Calculated density of states near the Fermi level, defect formation energy and outward shift of the neighbours of niobium vacancies in crystals that contain nitrogen

For 13 niobium vacancies in crystals that contain nitrogen, we calculated the density of states near the Fermi level, defect formation energy and outward shift of the neighbours with r2SCAN as implemented in VASP.

\begin{tabular}{lrrrrr}
\hline
crystal & crystal structure & defect & DOS within 0.4 eV of the Fermi level (states/eV per atom) & defect formation energy (eV) & mean outward shift of neighbours (Å) \\
\hline
Ti2NbCN2 & Amm2 & Nb vacancy (next to 2 C and 4 N), cell of 23 atoms & 0.340 & 3.257 & 0.04 \\
Nb7MoN8 & Pmm2 & Nb vacancy (site 5 of 5), cell of 31 atoms & 0.276 & 2.500 & 0.04 \\
Nb3CN2 & Immm & Nb vacancy (site 1 of 2), cell of 29 atoms & 0.353 & 1.335 & 0.05 \\
Nb3MoCN2 & I4mm & Nb vacancy (5-fold site), cell of 34 atoms & 0.492 & 2.437 & 0.05 \\
TaNbCN & R3m & Nb vacancy, cell of 27 atoms & 0.281 & 1.839 & 0.06 \\
HfTa2Nb3N6 & Amm2 & Nb vacancy (site 1 of 3), cell of 23 atoms & 0.251 & 1.664 & 0.07 \\
HfNbCN & R3m & Nb vacancy, cell of 27 atoms & 0.242 & 3.054 & 0.08 \\
TaNb3N4 & Pmm2 & Nb vacancy (site 3 of 3), cell of 31 atoms & 0.246 & 2.276 & 0.08 \\
TaNb7N8 & Fmm2 & Nb vacancy (site 1 of 4), cell of 31 atoms & 0.194 & 3.858 & 0.10 \\
ZrNbCN & R3m & Nb vacancy, cell of 27 atoms & 0.249 & 3.430 & 0.10 \\
NbN & WC type & Nb vacancy, cell of 35 atoms & 0.178 & 3.767 & 0.11 \\
Ta2NbN3 & Amm2 & Nb vacancy, cell of 29 atoms & 0.182 & 3.801 & 0.11 \\
TaNbN2 & Cm & Nb vacancy (site 1 of 2), cell of 23 atoms & 0.188 & 3.521 & 0.13 \\
\hline
\end{tabular}

Separating the 6 crystals that contain carbon from the rest gives mean outward shift of the neighbours values of 0.06 Å and 0.09 Å, respectively. In most cases, the crystals with the higher density of states near the Fermi level have the smaller outward shift of the neighbours. A departure from this pattern appears for the Nb vacancy in Nb3CN2 and the Nb vacancy in Nb7MoN8. The density of states near the Fermi level is higher for the Nb vacancy in Nb3CN2 (0.353 states/eV per atom) than for the Nb vacancy in Nb7MoN8 (0.276 states/eV per atom), yet the outward shift of the neighbours is larger for the Nb vacancy in Nb3CN2 (0.05 Å) than for the Nb vacancy in Nb7MoN8 (0.04 Å). All defects are neutral. Their energies refer to atoms exchanged with the pure elements.